The table lists the mean nearest-neighbour distance, band gap and formation energy of 11 crystals that contain bromine, calculated with r2SCAN in the unnamed plane-wave code. The mean atomic mass is not a calculated result but follows from the formula.

| crystal | mean nearest-neighbour distance (Å) | band gap (eV) | formation energy (eV/atom) | mean atomic mass (u) |
|---|---|---|---|---|
| Cs2WBr3Cl3 (R-3m) | 2.7257 | 0.00 | -1.48 | 88 |
| Ag5Br2N (R-3m) | 2.5435 | 0.00 | 0.22 | 89 |
| Hg2BiBr (R-3m) | 3.0680 | 0.00 | -0.13 | 173 |
| Cu4Br3Cl (P-43m) | 2.3685 | 0.92 | -0.45 | 66 |
| Ag3IBr2 (P-3m1) | 2.9334 | 1.22 | -0.49 | 102 |
| InSb2BrO4 (P4/mmm) | 2.3246 | 1.38 | -1.45 | 63 |
| Ag4BrCl3 (P-43m) | 2.6079 | 1.61 | -0.57 | 77 |
| Cs2Pb2IBr5 (I4/mmm) | 3.2363 | 1.90 | -1.54 | 121 |
| Au2BrCl (I4_1md) | 2.3411 | 2.28 | -0.28 | 127 |
| Cs12Br5Cl3O2 (R32) | 3.1350 | 2.42 | -1.90 | 97 |
| Na5BrCl4 (I4/mmm) | 2.7945 | 5.56 | -2.05 | 34 |

As a tendency, a higher formation energy goes with a smaller band gap. For Au2BrCl and Cs2WBr3Cl3 the order is different: Au2BrCl has the higher formation energy (-0.28 eV/atom versus -1.48 eV/atom), while its band gap (2.28 eV) is larger than that of Cs2WBr3Cl3 (0.00 eV).

These results say nothing about whether every crystal listed can be made, and some of them exist only on paper.